### Calculated minimum direct gap and mean nearest-neighbour distance of crystals that contain sulfur

For 13 crystals that contain sulfur, the minimum direct gap and mean nearest-neighbour distance were calculated in VASP 6.6.1 at the r2SCAN level and are listed in the table.

| crystal | structure | minimum direct gap (eV) | mean nearest-neighbour distance (Å) |
|---|---|---|---|
| RbKS | P4/nmm | 2.69 | 3.17 |
| TlSbS2 | R-3m | 0.34 | 2.88 |
| NaYbS2 | R-3m | 3.70 | 2.74 |
| K5PS4Cl2 | Amm2 | 3.25 | 2.66 |
| CdBiS2Br | C2/m | 2.15 | 2.65 |
| TaTl3S4 | I-43m | 2.95 | 2.61 |
| Cd5Hg3Se4S4 | R3m | 0.15 | 2.59 |
| In2Se2S | Cm | 0.73 | 2.54 |
| Cu3SbS4 | I-43m | 0.79 | 2.48 |
| Al2GaInS6 | P-6m2 | 0.71 | 2.44 |
| Zn5TeSe2S2 | I-4m2 | 1.67 | 2.42 |
| Zn6PbS7 | R3m | 1.29 | 2.37 |
| BeS | NiAs type | 4.05 | 2.31 |

Across the table the mean nearest-neighbour distance ranges from 2.31 Å for BeS to 3.17 Å for RbKS. No clear trend connects the mean nearest-neighbour distance with the minimum direct gap here. TaTl3S4 and Cd5Hg3Se4S4 have nearly the same mean nearest-neighbour distance (2.61 Å and 2.59 Å) but clearly different minimum direct gaps (2.95 eV and 0.15 eV).